The following table covers 8 crystals that contain oxygen and gives their formation energy, volume per atom and bulk modulus as calculated with SevenNet-0 in SevenNet.

| crystal | formation energy (eV/atom) | volume per atom (Å³) | bulk modulus (GPa) |
|---|---|---|---|
| Pb6S5O (C2/m) | -0.57 | 26.1 | 38.2 |
| Ba3Sr2CaO6 (P-62m) | -2.58 | 19.1 | 72.0 |
| SnSiO4 (C222_1) | -2.09 | 17.8 | 8.1 |
| Ba3RuSn2O9 (P-3m1) | -2.05 | 14.4 | 137.1 |
| NaLiTa2O6 (Pmm2) | -2.68 | 12.7 | 153.7 |
| Os2As2O7 (Fd-3m) | -0.82 | 11.8 | 233.0 |
| Lu3ScAl2Ga2O12 (R3) | -3.02 | 10.9 | 154.3 |
| Si2GeSnO8 (Amm2) | -2.01 | 9.6 | 239.7 |

Crystals with a higher bulk modulus mostly have a smaller volume per atom. Compare Pb6S5O and SnSiO4. The bulk modulus of Pb6S5O is higher, 38.2 GPa against 8.1 GPa, yet its volume per atom of 26.1 Å³ is larger than the 17.8 Å³ of SnSiO4. The bulk modulus ranges from 8.1 GPa for SnSiO4 up to 239.7 GPa for Si2GeSnO8.